The following values of formation energy, density, band gap and mean nearest-neighbour distance for 12 crystals of space group C2/c are calculated, not measured. The calculations used HSE06 as implemented in the unnamed plane-wave code.

\begin{tabular}{lrrrr}
\hline
crystal & formation energy (eV/atom) & density (g/cm³) & band gap (eV) & mean nearest-neighbour distance (Å) \\
\hline
AuSbTe & -0.141 & 8.722 & 0.787 & 2.713 \\
Ta2Se5 & -0.611 & 7.240 & 0.428 & 2.421 \\
ScSbS2 & -1.290 & 4.049 & 0.000 & 2.572 \\
ScBiS2 & -1.389 & 5.364 & 0.000 & 2.606 \\
BaTiS4 & -1.478 & 3.112 & 2.310 & 2.319 \\
LaNbS4 & -1.533 & 4.260 & 1.158 & 2.450 \\
LaBiO4 & -1.972 & 7.748 & 2.668 & 2.098 \\
CaO2 & -1.984 & 3.220 & 5.475 & 1.775 \\
SrCoGe2O6 & -2.038 & 5.087 & 3.538 & 1.848 \\
V2O5 & -2.258 & 4.221 & 2.779 & 1.666 \\
Ta2O5 & -2.929 & 8.726 & 4.729 & 1.887 \\
LaNbO4 & -3.272 & 5.872 & 5.492 & 1.961 \\
\hline
\end{tabular}

The highest formation energy here belongs to AuSbTe (−0.141 eV/atom), and the lowest to LaNbO4 (−3.272 eV/atom). The band gap and the formation energy tend to move in opposite directions across the table. Compare AuSbTe and ScBiS2: the formation energy is higher for AuSbTe (−0.141 eV/atom as opposed to −1.389 eV/atom), yet the band gap of AuSbTe is larger, at 0.787 eV against 0.000 eV. The 6 crystals that contain oxygen have a mean formation energy of −2.409 eV/atom. For the remainder the mean is −1.074 eV/atom. The formation energy of LaBiO4, −1.972 eV/atom, is close to that of CaO2, −1.984 eV/atom. Their band gap, however, is quite different, at 2.668 eV and 5.475 eV.